Here you will find calculated values of the net spin moments per atom for 10 crystals that contain manganese. The calculations were done with PBEsol in GPAW 26.7.0. The mean atomic mass in the table is not a result of the calculations. It follows directly from the chemical formula.

\begin{tabular}{lrrr}
\hline
crystal & structure & net moment per atom (μB) & mean atomic mass (u) \\
\hline
Rb2MnF6 & Fm-3m & 0.33 & 37.8 \\
MnFeO2 & C2/m & 0.00 & 35.7 \\
Mn3FeSi4 & R3 & 0.33 & 41.6 \\
MnN2O6 & Pa-3 & 0.56 & 19.9 \\
MnCoO2 & P-3m1 & 1.05 & 36.5 \\
MnIn2PbTe4 & I-42m & 0.00 & 125.3 \\
Cs2MnF4 & I4/mmm & 0.00 & 56.7 \\
Mn2GaNi4Pb & R-3m & 1.01 & 77.7 \\
CaLaMn2O6 & Fm-3m & 0.67 & 38.5 \\
Mn6Fe3Si2Ge & P-3m1 & 0.54 & 52.2 \\
\hline
\end{tabular}

Knowing the net spin moment per atom of a crystal in this set does not tell you much about its mean atomic mass.